Density and mean nearest-neighbour distance of crystals that contain tellurium from calculation

Calculations with LDA in VASP supply the density and mean nearest-neighbour distance of the 11 crystals that contain tellurium gathered in the following table. Mean atomic masses are taken from the formula rather than from the calculations.

```
crystal             density (g/cm³)  mean nearest-neighbour distance (Å)  mean atomic mass (u)
GeBi2Te2Se2 (Imm2)            7.301                                 2.77                   129
ZnHg4Te5 (Imm2)               7.766                                 2.72                   151
CaMg2Te3 (P-3m1)              4.881                                 2.96                    79
GaInAg2Te4 (I-42m)            6.199                                 2.67                   114
Hg8Te4Se3S (P3m1)             8.128                                 2.64                   149
YCoTeSe (P3m1)                7.517                                 2.57                    89
TaTe2 (Pa-3)                  9.416                                 2.77                   145
LaTe (NiAs type)              6.768                                 3.21                   133
HgZnTe2 (P-4m2)               7.166                                 2.66                   130
PbTe (rock salt)              8.502                                 3.20                   167
Al2Te3 (R-3c)                 5.565                                 2.73                    87
```

Between CaMg2Te3 and TaTe2 lies the full spread in density, from 4.881 g/cm³ to 9.416 g/cm³. In general, a higher density goes together with a higher mean atomic mass, though not in every case.

Against this tendency, YCoTeSe has a higher density than LaTe (7.517 g/cm³ against 6.768 g/cm³) but a lower mean atomic mass (89 u against 133 u). LaTe is the less dense of the two despite its heavier atoms, because they take up more room (a volume per atom of 32.7 Å³ against 19.6 Å³ for YCoTeSe).